### Results for crystals of space group R-3m: density and volume per atom

The table lists the density and volume per atom of 11 crystals of space group R-3m, calculated with PET-OMAD-S in UPET. Unlike the other columns, the mean atomic mass is determined by the composition alone and does not come from the calculations.

| crystal | density (g/cm³) | volume per atom (Å³) | mean atomic mass (u) |
|---|---|---|---|
| BeB12C2 | 2.433 | 7.40 | 10.85 |
| Mg2AsBr | 3.763 | 22.44 | 50.86 |
| CsLaS2 | 4.437 | 31.43 | 83.98 |
| GaCuO2 | 6.289 | 10.91 | 41.32 |
| NbVC2 | 7.038 | 9.90 | 41.97 |
| GaAgO2 | 7.294 | 11.93 | 52.40 |
| La2ZnGaAg4 | 8.071 | 21.72 | 105.55 |
| Nb5C2N3 | 8.184 | 10.77 | 53.06 |
| GaAuO2 | 10.378 | 11.95 | 74.67 |
| Ag | 10.772 | 16.63 | 107.87 |
| Zn4GaHgOs2 | 13.165 | 14.38 | 114.04 |

At the upper end of the range of density lies Zn4GaHgOs2 with 13.165 g/cm³. At the lower end lies BeB12C2 with 2.433 g/cm³. For most crystals in the table, a higher density is accompanied by a higher mean atomic mass. One deviation is found for GaAgO2 and CsLaS2. The density is 7.294 g/cm³ for GaAgO2 and 4.437 g/cm³ for CsLaS2, while the mean atomic mass is 52.40 u and 83.98 u, so the mean atomic mass of GaAgO2 is lower despite its higher density. Although the atoms of CsLaS2 are heavier, it is the less dense of the two because they take up more room: 31.43 Å³ per atom against 11.93 Å³ for GaAgO2.